Listed below are 11 point defects in crystals that contain zinc together with their outward shift of the neighbours and maximum shift of a host atom. These quantities were computed at the PBEsol level, and Quantum ESPRESSO was used for all calculations.

| crystal | crystal structure | defect | mean outward shift of neighbours (Å) | max. shift of a host atom (Å) |
|---|---|---|---|---|
| Zn5Te4Se | Cm | Zn-on-Te antisite (site 4 of 4), cell of 30 atoms | −0.19 | 0.9 |
| ZnS | P6_3mc | S vacancy (site 1 of 4), cell of 47 atoms | −0.28 | 0.6 |
| Mg3Zn5Te8 | Pmm2 | Mg vacancy (site 2 of 2), cell of 31 atoms | −0.31 | 0.4 |
| MgZn2Cd3O6 | P3m1 | O vacancy (site 3 of 6), cell of 35 atoms | −0.26 | 0.3 |
| ZnSiAs2 | I2_12_12_1 | Zn vacancy, −1% biaxial strain in the (100) plane, cell of 31 atoms | −0.26 | 0.3 |
| MgZnCdO3 | P3m1 | Zn vacancy, cell of 23 atoms | 0.13 | 0.1 |
| InGaZnO4 | R3m | Ga-on-In antisite, cell of 28 atoms | −0.12 | 0.1 |
| ZnGeN2 | R3m | Ge-on-Zn antisite, cell of 28 atoms | −0.10 | 0.1 |
| ZnCu2SiSe4 | I-4 | Cu-on-Si antisite, cell of 32 atoms | 0.02 | 0.1 |
| BaZnAsF | P4/nmm | Zn vacancy, cell of 31 atoms | −0.03 | 0.1 |
| Mn2ZnO4 | I4_1/amd | Mn-on-Zn antisite, cell of 28 atoms | 0.02 | 0.0 |

A larger outward shift of the neighbours is generally accompanied by a smaller maximum shift of a host atom, although the trend is not strict. An exception is found for the Zn-on-Te antisite in Zn5Te4Se and the Mg vacancy in Mg3Zn5Te8. The outward shift of the neighbours of the Zn-on-Te antisite in Zn5Te4Se is larger (−0.19 Å against −0.31 Å), yet its maximum shift of a host atom is larger (0.9 Å against 0.4 Å). Among the crystals considered, the Zn vacancy in MgZnCdO3 has the largest outward shift of the neighbours, at 0.13 Å, while the smallest outward shift of the neighbours, −0.31 Å, is obtained for the Mg vacancy in Mg3Zn5Te8.